We calculated the mean nearest-neighbour distance and formation energy of 6 crystals of space group P4/mmm with PBEsol in the unnamed plane-wave code, and the table collects the results.

| crystal | mean nearest-neighbour distance (Å) | formation energy (eV/atom) |
|---|---|---|
| In2Cu | 2.723 | 0.0755 |
| Al5RhW2 | 2.690 | -0.1119 |
| Ca6SiGeO2 | 2.524 | -1.5868 |
| ZrTiC2 | 2.245 | -0.8328 |
| MgZr2N3Cl | 2.213 | -1.5145 |
| La3Ti2FeO9 | 2.065 | -3.0423 |

Of all entries, In2Cu has the largest mean nearest-neighbour distance (2.723 Å) and La3Ti2FeO9 has the smallest (2.065 Å). The formation energy and the mean nearest-neighbour distance tend to rise together: a higher formation energy usually means a larger mean nearest-neighbour distance. For ZrTiC2 and Ca6SiGeO2, the formation energy is -0.8328 eV/atom and -1.5868 eV/atom, and the mean nearest-neighbour distance is 2.245 Å and 2.524 Å. Here the crystal with the higher formation energy has the smaller mean nearest-neighbour distance, against the tendency.